## Films with (100) faces: calculated density of states near the Fermi level and work function

For 11 films with (100) faces, the following table gives the density of states near the Fermi level and work function. These values come from calculations with optB86b-vdW, carried out in VASP 6.6.1. It should be kept in mind that the geometries come from a prior relaxation with PBE.

```
crystal        crystal structure                    film  DOS within 0.2 eV of the Fermi level (states/eV per atom)  work function (eV)
CsO2(100)                 I4/mmm                   8.9 Å                                                       2.16                3.68
TiMo(100)                   Cmmm                   6.3 Å                                                       1.54                3.87
TiPd(100)                   Pmma                  11.5 Å                                                       1.49                4.34
HfCo2Si2(100)             I4/mmm                   7.5 Å                                                       1.01                4.75
SrPd2As2(100)             P4/nmm                   6.7 Å                                                       0.74                4.20
V3B2(100)                 P4/mbm                  11.5 Å                                                       0.64                4.31
LaPd2As2(100)             I4/mmm                   8.7 Å                                                       0.55                4.12
WGe2(100)                 I4/mmm                   5.0 Å                                                       0.51                4.85
Ta2AsP(100)                 Imm2                  10.1 Å                                                       0.45                4.88
Ag3Pd(100)                  Pnnm                  10.0 Å                                                       0.35                4.79
Ta4NbC5(100)                   –  9 Å, Ta at the surface                                                       0.32                4.42
```

The table suggests that the density of states near the Fermi level runs against the work function, so that a larger work function generally goes along with a lower density of states near the Fermi level. A counterexample is provided by TiPd(100), whose work function of 4.34 eV is larger than the 4.12 eV of LaPd2As2(100), while its density of states near the Fermi level (1.49 states/eV per atom) is nevertheless higher than the 0.55 states/eV per atom of LaPd2As2(100). A close similarity in work function does not guarantee one in density of states near the Fermi level. TiPd(100) (4.34 eV) and V3B2(100) (4.31 eV) are a case in point, with a density of states near the Fermi level of 1.49 states/eV per atom and 0.64 states/eV per atom. Of all the crystals in the table, CsO2(100) has the highest density of states near the Fermi level, at 2.16 states/eV per atom, whereas Ta4NbC5(100) has the lowest density of states near the Fermi level, at 0.32 states/eV per atom.